Survey of maximum gap near the Fermi level and distance to the site's neighbours across point defects in crystals that contain zinc

The 13 point defects in crystals that contain zinc considered here were each calculated with PBE, using GPAW 26.7.0, and their maximum gap near the Fermi level and distance to the site's neighbours are collected in the table.

| crystal | crystal structure | defect | max. gap near the Fermi level (eV) | mean distance to neighbours (Å) |
|---|---|---|---|---|
| ZnSe | I-4m2 | 25% In, −1% biaxial strain in the (001) plane | 0.389 | 2.750 |
| ZnCdTe2 | R3m | 25% Mn | 0.589 | 2.740 |
| Zn3HgS4 | P3m1 | 6.25% Br, +0.75% biaxial strain in the (0001) plane | 0.594 | 2.850 |
| Zn4TeSe3 | P-43m | In-doped, cell of 32 atoms | 0.612 | 2.782 |
| Zn2TeSe | P3m1 | 12.5% Al | 0.640 | 2.613 |
| Mg5ZnSe6 | Cmmm | 16.7% Br | 0.687 | 2.844 |
| ZnTe | wurtzite | 5.56% Ga, +1% biaxial strain in the (0001) plane | 0.730 | 2.774 |
| ZnHgS2 | Cm | 16.7% Al | 0.741 | 2.301 |
| ZnS | P6_3mc | 25% Cl, +2.4% biaxial strain in the (0001) plane | 0.884 | 2.672 |
| Zn2Cd2SeS3 | Pm | 12.5% In | 0.892 | 2.568 |
| ZnGa2Te4 | I-4 | Si-doped, cell of 35 atoms | 0.912 | 2.628 |
| Zn2CdS3 | R3 | Hg-doped, cell of 24 atoms | 1.208 | 2.558 |
| Li2ZnSnS4 | I-4 | Ga-doped, cell of 32 atoms | 2.140 | 2.323 |

An inverse relation between maximum gap near the Fermi level and distance to the site's neighbours is apparent. Crystals whose maximum gap near the Fermi level is larger generally have a smaller distance to the site's neighbours, though not in every case. An exception is Mg5ZnSe6 with 16.7% Br. Its maximum gap near the Fermi level (0.687 eV) is larger than that of ZnCdTe2 with 25% Mn (0.589 eV), yet its distance to the site's neighbours, 2.844 Å, is larger than the 2.740 Å of ZnCdTe2 with 25% Mn. The largest maximum gap near the Fermi level in the table belongs to Ga-doped Li2ZnSnS4, with 2.140 eV. At the other end of the range lies ZnSe with 25% In, with 0.389 eV. Averaged over the 6 crystals that contain sulfur, the maximum gap near the Fermi level is 1.077 eV. The remaining crystals average 0.651 eV.